Minimum direct gap and effective electron mass calculated for sheets that contain sulfur

The table below lists the minimum direct gap and effective electron mass of 6 sheets that contain sulfur. All values were calculated with GLLB-SC in GPAW 26.7.0. Before these calculations, all structures had been relaxed with PBE+D3(BJ).

| crystal | form | minimum direct gap (eV) | electron mass (mₑ) |
|---|---|---|---|
| ZrHf3S8 | 2 layers | 2.2 | 0.48 |
| YInSe2S | 3 layers | 1.3 | 0.51 |
| GaS | 3 layers | 3.3 | 0.53 |
| TiSn2S6 | 2 layers | 1.7 | 0.91 |
| HfS3 | 2 layers | 2.1 | 0.44 |
| ZrS2 | 3 layers | 2.8 | 0.54 |

Of all the crystals in the table, GaS had the largest minimum direct gap (3.3 eV), and YInSe2S had the smallest minimum direct gap (1.3 eV). The effective electron mass and the minimum direct gap did not appear to be related in any clear way.